Crystals that contain chlorine: band gap and formation energy

For 7 crystals that contain chlorine I calculated the band gap and formation energy with PBEsol, running the calculations in VASP 6.6.1. The table lists the results.

```
crystal              band gap (eV)  formation energy (eV/atom)
AuSbAsCl (R3m)               0.000                      -0.048
Cs2AuAsCl6 (P4/mmm)          0.000                      -1.146
Cs2OsBr3Cl3 (Fmm2)           0.000                      -1.176
K2CuSbCl6 (Fm-3m)            0.548                      -1.248
Cs2AlCuCl6 (Fm-3m)           0.640                      -1.538
Cs2SnBr3Cl3 (R3m)            1.763                      -1.501
K4ClF3 (Pm-3m)               5.457                      -2.444
```

On the whole, a larger band gap goes with a lower formation energy in this table. Against this tendency, the formation energy of Cs2SnBr3Cl3 (-1.501 eV/atom) is higher than that of Cs2AlCuCl6 (-1.538 eV/atom), although Cs2SnBr3Cl3 has a larger band gap (1.763 eV against 0.640 eV). I find the highest formation energy for AuSbAsCl (-0.048 eV/atom) and the lowest formation energy for K4ClF3 (-2.444 eV/atom).